**Computed density of states near the Fermi level and density of elemental crystals**

Computed values of the density of states near the Fermi level and density are given for 10 elemental crystals. We used AM05 within VASP.

<table>
<tr><th>crystal</th><th>structure</th><th>DOS within 0.2 eV of the Fermi level (states/eV per atom)</th><th>density (g/cm³)</th></tr>
<tr><td>Ti</td><td>Pm-3n</td><td>2.4</td><td>4.7</td></tr>
<tr><td>Pd</td><td>P6_3/mmc</td><td>2.2</td><td>12.2</td></tr>
<tr><td>Nb</td><td>Pm-3n</td><td>1.5</td><td>8.5</td></tr>
<tr><td>W</td><td>fcc</td><td>1.2</td><td>19.2</td></tr>
<tr><td>Ta</td><td>Pm-3n</td><td>1.0</td><td>16.6</td></tr>
<tr><td>Mo</td><td>bcc</td><td>0.6</td><td>10.4</td></tr>
<tr><td>Ga</td><td>fcc</td><td>0.4</td><td>6.6</td></tr>
<tr><td>W</td><td>Pm-3n</td><td>0.3</td><td>19.5</td></tr>
<tr><td>Ag</td><td>P6_3/mmc</td><td>0.3</td><td>10.7</td></tr>
<tr><td>Sn</td><td>P6_3/mmc</td><td>0.0</td><td>5.6</td></tr>
</table>

The density spans from 4.7 g/cm³ for Ti to 19.5 g/cm³ for W (Pm-3n). No systematic dependence of the density on the density of states near the Fermi level appears in these data.